## Computed densities of states near the Fermi level of crystals that contain nitrogen

We calculate the densities of states near the Fermi level of 10 crystals that contain nitrogen with PBEsol+SOC, using GPAW, and collect the results below. These calculations use structures previously relaxed with r2SCAN. The formula alone sets the mean atomic mass, so this column is not a calculated result.

| crystal | mean atomic mass (u) | DOS within 0.2 eV of the Fermi level (states/eV per atom) |
|---|---|---|
| Ti4V2CN (P-3m1) | 39.92 | 1.168 |
| Ti4Nb2CN (P-3m1) | 50.41 | 0.997 |
| Zr2NbN3 (P-6) | 52.90 | 0.636 |
| ZrN (rock salt) | 52.62 | 0.335 |
| ZrHfN2 (P4/mmm) | 74.43 | 0.310 |
| HfN (rock salt) | 96.25 | 0.295 |
| NbV2N3 (P-6) | 39.47 | 0.293 |
| Ga2AsN (R3m) | 57.09 | 0.117 |
| Ga4AsN3 (P3m1) | 49.48 | 0.110 |
| Ga4PN3 (P3m1) | 43.99 | 0.054 |

Ti4V2CN has the highest density of states near the Fermi level in the table, at 1.168 states/eV per atom, and Ga4PN3 the lowest, at 0.054 states/eV per atom. We see no clear trend linking the density of states near the Fermi level to the mean atomic mass in these data.